# Calculated electron affinity, minimum direct gap and ionisation energy of films with (110) faces

Listed below are 10 films with (110) faces with their electron affinity, minimum direct gap and ionisation energy. These are calculated values, obtained with LDA in CP2K. The structures were not relaxed in these calculations but had been relaxed with PBE before.

```
crystal,crystal structure,film,electron affinity (eV),minimum direct gap (eV),ionisation energy (eV)
LaOF(110),half-Heusler,10.2 Å,1.15,4.04,5.024
Cs2HgO2(110),I4/mmm,6.4 Å,1.70,1.97,3.670
YN(110),rock salt,6.9 Å,2.26,0.98,3.224
CsRbGeF6(110),F-43m,9.5 Å,2.78,5.65,8.424
SiC(110),zinc blende,"7.7 Å, H-capped",3.03,2.23,5.088
NaAlAsI(110),Fmmm,11.7 Å,3.84,0.67,4.405
InSb(110),zinc blende,9.4 Å,4.09,0.65,4.736
GaAs(110),zinc blende,10.2 Å,4.24,0.79,4.983
SiGeO4(110),C222_1,15.2 Å,4.55,4.06,8.569
SnSiO4(110),I4_1/amd,9.3 Å,6.76,1.51,8.268
```

The largest minimum direct gap belongs to CsRbGeF6(110) (5.65 eV), and the smallest minimum direct gap to InSb(110) (0.65 eV). There is a general tendency for the ionisation energy to be higher where the minimum direct gap is larger.

An exception can be seen in Cs2HgO2(110), whose minimum direct gap (1.97 eV) is larger than that of GaAs(110) (0.79 eV), while its ionisation energy (3.670 eV) is lower than that of GaAs(110) (4.983 eV). Another exception is YN(110), whose minimum direct gap of 0.98 eV is larger than that of InSb(110) (0.65 eV), while its ionisation energy (3.224 eV) is nonetheless lower than the value for InSb(110) (4.736 eV). For LaOF(110) and SiGeO4(110), the minimum direct gap hardly differs (4.04 eV against 4.06 eV), while the ionisation energy differs clearly (5.024 eV against 8.569 eV).